This file covers 12 crystals that contain silicon. Their transverse speed of sound and shear modulus are results of calculations with r2SCAN in the unnamed code, not measured values.

| crystal | structure | transverse speed of sound (km/s) | shear modulus (GPa) |
|---|---|---|---|
| GdSiO | R-3m | 3.3 | 67.15 |
| TaSi2 | Fddd | 3.8 | 130.08 |
| CoSi2 | fluorite | 3.9 | 78.15 |
| Si2GeSn3N8 | Cm | 4.3 | 120.76 |
| SiGe2Sn3N8 | Cm | 4.4 | 130.54 |
| Si3Sn3N8 | Imm2 | 4.4 | 118.70 |
| TiTaSi4 | P2/c | 4.4 | 131.51 |
| TiTaSi4 | F222 | 4.5 | 133.06 |
| BaSiO3 | cubic perovskite | 4.6 | 137.74 |
| TiSi2 | Fddd | 5.5 | 122.61 |
| Si4SnC5 | P3m1 | 6.2 | 163.25 |
| Si4GeC5 | P3m1 | 7.1 | 192.71 |

A higher transverse speed of sound goes, for most of the crystals, with a higher shear modulus. One case that departs from this is Si3Sn3N8, whose transverse speed of sound of 4.4 km/s exceeds the 3.8 km/s of TaSi2, while its shear modulus of 118.70 GPa is lower than the 130.08 GPa of TaSi2. TiSi2 and TiTaSi4 (P2/c) also do not follow the tendency. The transverse speed of sound of TiSi2 is 5.5 km/s and that of TiTaSi4 (P2/c) is 4.4 km/s, so TiSi2 has the higher transverse speed of sound. Its shear modulus, however, is 122.61 GPa, which is lower than the 131.51 GPa of TiTaSi4 (P2/c). Within the table, the transverse speed of sound is highest for Si4GeC5, at 7.1 km/s, and lowest for GdSiO, at 3.3 km/s.